### Results for crystals that contain gallium: mean nearest-neighbour distance, band gap and density

For 10 crystals that contain gallium, the mean nearest-neighbour distance, band gap and density were calculated with MS2 in GPAW 26.7.0. The results are given in the following table.

```
crystal       structure  mean nearest-neighbour distance (Å)  band gap (eV)  density (g/cm³)
ScGaPd2         Heusler                                 2.74          0.000            8.621
Li2GaPd           F-43m                                 2.61          0.000            5.754
GaInSbAs             Pm                                 2.58          0.000            5.566
LiGaSi     half-Heusler                                 2.55          0.376            3.420
GaInP2              R3m                                 2.42          1.097            4.427
Ga2AsP            P-4m2                                 2.41          1.482            4.671
AlGa2AsP2          P3m1                                 2.39          1.584            3.925
Al2GaAsP2          Imm2                                 2.38          1.756            3.382
GaAlP2             P3m1                                 2.37          1.961            3.193
GaInN2            P-4m2                                 2.03          0.268            6.496
```

At 2.74 Å, the mean nearest-neighbour distance of ScGaPd2 is the largest in this set. That of GaInN2, at 2.03 Å, is the smallest. In general, crystals with a larger mean nearest-neighbour distance have a smaller band gap, although the relation is not strict. One exception is Ga2AsP, compared with GaInN2. Although the mean nearest-neighbour distance of Ga2AsP is larger (2.41 Å against 2.03 Å), its band gap (1.482 eV) is larger than that of GaInN2 (0.268 eV).